# Crystals that contain zirconium: degree of spin polarisation near the Fermi level, formation energy and density

For 13 crystals that contain zirconium, the degree of spin polarisation near the Fermi level, formation energy and density were calculated with PBEsol in the unnamed plane-wave code, and the results are collected below.

| crystal | degree of spin polarisation (%) | formation energy (eV/atom) | density (g/cm³) |
|---|---|---|---|
| Zr2VMo2N5 (R3m) | 1.0 | -1.07 | 7.91 |
| ZrRuPb2O6 (Amm2) | 2.1 | -1.73 | 8.76 |
| Zr4CrN5 (Immm) | 3.1 | -1.61 | 7.19 |
| ZrTiCrN3 (P3m1) | 3.6 | -1.41 | 6.59 |
| ZrHf2VN4 (Cmmm) | 6.3 | -1.67 | 10.61 |
| ZrCr3CN3 (P3m1) | 8.5 | -0.51 | 6.95 |
| ZrVGe2 (P4/mmm) | 28.2 | -0.26 | 6.73 |
| ZrVN2 (P4/mmm) | 33.6 | -1.40 | 6.81 |
| ZrHfV2N4 (P4/mmm) | 37.6 | -1.41 | 8.63 |
| ErZrHf2 (Pmm2) | 42.4 | 0.05 | 11.08 |
| ZrCrCN (P4/mmm) | 43.6 | -0.70 | 6.63 |
| ZrCrN2 (P-3m1) | 46.7 | -0.96 | 6.85 |
| ZrRuPb2O6 (Fm-3m) | 78.4 | -1.77 | 8.94 |

Knowing the formation energy of one of these crystals tells us little about its degree of spin polarisation near the Fermi level. Among these crystals, Zr2VMo2N5 has the lowest degree of spin polarisation near the Fermi level, 1.0 %, and ZrRuPb2O6 (Fm-3m) the highest, 78.4 %. Calculations like these cannot confirm that every one of these crystals is obtainable, and a number of them exist only on paper.